Computed effective electron masses for crystals that contain lanthanum

The following table gives effective electron masses for 6 crystals that contain lanthanum. The values were obtained from PBEsol calculations performed with CP2K 2026.2. Mean atomic mass is included as a quantity fixed by the formula, independent of the calculations.

```
crystal,structure,electron mass (mₑ),mean atomic mass (u)
La2Si2O7,Cmc2_1,0.759,40.5
LaLuO3,P3m1,0.907,72.4
La2Hf2O7,Cmc2_1,1.040,67.9
La2YScO6,P4/mmm,0.483,50.8
NaLaZrHfO6,Cm,0.965,52.8
LaTaO4,P-4m2,0.786,64.0
```

The largest effective electron mass in the table belongs to La2Hf2O7 (1.040 mₑ). The smallest belongs to La2YScO6 (0.483 mₑ). As a rule, though not without exception, the crystals with a higher mean atomic mass also show a larger effective electron mass. LaLuO3 and La2Hf2O7 run against this tendency. The mean atomic mass of LaLuO3 is higher (72.4 u against 67.9 u), yet its effective electron mass is smaller (0.907 mₑ against 1.040 mₑ).